Substitution energy, density of states near the Fermi level and change in volume per atom of point defects in crystals that contain hafnium

For each of 13 point defects in crystals that contain hafnium, the substitution energy, density of states near the Fermi level and change in volume per atom were calculated using r2SCAN as implemented in VASP 6.6.1, and the results are collected in the following table.

| crystal | crystal structure | defect | substitution energy (eV) | DOS within 0.4 eV of the Fermi level (states/eV per atom) | change in volume (%) |
|---|---|---|---|---|---|
| HfTiC2 | R-3m | O-doped, cell of 28 atoms | -4.53 | 0.15 | -0.127 |
| ZrHf3C4 | Pmmm | V-doped, cell of 32 atoms | 1.85 | 0.16 | -1.985 |
| ZrHf2C3 | P-3m1 | Cl-doped, cell of 24 atoms | 0.58 | 0.17 | 3.054 |
| HfH2 | I4/mmm | Sn-doped, cell of 48 atoms | 4.53 | 0.23 | 2.757 |
| HfTaC2 | R-3m | W-doped, cell of 28 atoms | 1.73 | 0.27 | -0.584 |
| Zr2HfCN2 | P3m1 | P-doped, cell of 24 atoms | 3.09 | 0.29 | 4.257 |
| Zr3HfN4 | Cmmm | Bi-doped, cell of 32 atoms | 7.80 | 0.31 | 2.533 |
| Hf3TiN4 | Pmmm | Zr-doped, cell of 32 atoms | 0.06 | 0.33 | 0.372 |
| Zr2HfN3 | P-3m1 | Ta-doped, cell of 24 atoms | 2.01 | 0.33 | -1.120 |
| Hf2Ti2CN3 | P4/mmm | B-doped, cell of 32 atoms | 0.74 | 0.34 | 0.601 |
| HfTi2N3 | P-3m1 | Zr-doped, cell of 24 atoms | 0.19 | 0.36 | 0.324 |
| HfWCN | P3m1 | Zr-doped, cell of 36 atoms | 0.13 | 0.37 | 0.228 |
| HfV2 | cubic Laves | Mn-doped, cell of 24 atoms | 0.85 | 1.83 | -2.802 |

Within this set, the change in volume per atom shows no systematic dependence on the substitution energy. The values of change in volume per atom span the interval between -2.802 %, for Mn-doped HfV2, and 4.257 %, for P-doped Zr2HfCN2.

The defects considered are neutral. Defect energies are given with respect to the pure elements as the reservoirs for added or removed atoms.